**Crystals of space group Cm that contain sulfur compared by density, mean nearest-neighbour distance and formation energy**

None of the values in this table are measured. The density, mean nearest-neighbour distance and formation energy of these 14 crystals of space group Cm that contain sulfur come from PET-OMat-S+D3(BJ) calculations carried out in UPET. The mean atomic mass in the table is not a calculated result. It follows directly from the chemical formula.

```
crystal,density (g/cm³),mean atomic mass (u),mean nearest-neighbour distance (Å),formation energy (eV/atom)
Ga3In5S8,4.45,65.0,2.420,-0.6312
Zn4Te3S,5.42,84.5,2.489,-0.4619
Bi2Sb2Te3SeS2,6.72,118.7,2.833,-0.2429
Al3Ga2InSe4S2,4.07,59.6,2.417,-0.6543
Bi6Te3SeS5,7.32,125.1,2.852,-0.3256
Sn4Se5S3,5.42,80.5,2.648,-0.4354
MgCd2HgTe2S2,5.47,96.1,2.617,-0.5444
Ga2Sb2Te3S3,5.26,86.2,2.479,-0.3179
Pt2Sn2SeS7,6.17,77.6,2.465,-0.4997
W2MoSeS5,7.22,78.1,2.415,-0.9075
Sc2Te2S,4.93,75.4,2.697,-1.3154
Cd5HgSeS5,5.35,83.5,2.550,-0.5804
Al2GaIn3Se3S3,4.41,66.8,2.489,-0.6093
Al2Ga4Se3S3,4.01,55.5,2.365,-0.7012
```

- The highest formation energy in the table belongs to Bi2Sb2Te3SeS2, at −0.2429 eV/atom, and the lowest to Sc2Te2S, at −1.3154 eV/atom.
- As a rule, the crystals with a higher formation energy also have a higher mean atomic mass, though the rule is not strict.
- The tendency does not hold everywhere. Take Ga3In5S8 and W2MoSeS5: Ga3In5S8 has the higher formation energy, −0.6312 eV/atom against −0.9075 eV/atom, but its mean atomic mass of 65.0 u is lower than the 78.1 u of W2MoSeS5.
- Al3Ga2InSe4S2 and Sc2Te2S likewise do not follow the tendency. With −0.6543 eV/atom, Al3Ga2InSe4S2 has the higher formation energy (compared with −1.3154 eV/atom for Sc2Te2S), but the mean atomic mass of Al3Ga2InSe4S2 is lower, 59.6 u as opposed to 75.4 u.